Computed values for crystals that contain chlorine: mean nearest-neighbour distance, formation energy and density

Calculated with SevenNet-0 in SevenNet, the mean nearest-neighbour distance, formation energy and density of 8 crystals that contain chlorine are set out below. The mean atomic mass requires no calculation, being determined by the formula.

| crystal | mean nearest-neighbour distance (Å) | mean atomic mass (u) | formation energy (eV/atom) | density (g/cm³) |
|---|---|---|---|---|
| Cs2HgPdICl5 (I4mm) | 2.68 | 88 | −1.184 | 4.165 |
| Rb2HfI2Cl4 (I4/mmm) | 2.86 | 83 | −1.839 | 3.679 |
| NaAuCl2 (P4/mmm) | 2.65 | 73 | −0.941 | 5.505 |
| Rb4BrClF2 (P4/m) | 2.94 | 62 | −2.201 | 3.355 |
| CaH2Se3CCl (C2/m) | 1.82 | 41 | −0.530 | 3.209 |
| RbKAl2Cl8 (Cmmm) | 2.54 | 39 | −1.694 | 2.331 |
| NaMnCl3 (R-3) | 2.58 | 37 | −1.458 | 2.552 |
| NaLiCl2O8 (Amm2) | 1.60 | 19 | −0.577 | 2.321 |

There is a general tendency for a higher formation energy to be accompanied by a smaller mean nearest-neighbour distance. Compare Cs2HgPdICl5 with RbKAl2Cl8: the formation energy is −1.184 eV/atom for Cs2HgPdICl5 and −1.694 eV/atom for RbKAl2Cl8, so higher for Cs2HgPdICl5, whereas the mean nearest-neighbour distance of Cs2HgPdICl5, 2.68 Å, is larger than that of RbKAl2Cl8, 2.54 Å. At 2.94 Å, the mean nearest-neighbour distance of Rb4BrClF2 is the largest in the table. The mean nearest-neighbour distance of NaLiCl2O8, at 1.60 Å, is the smallest.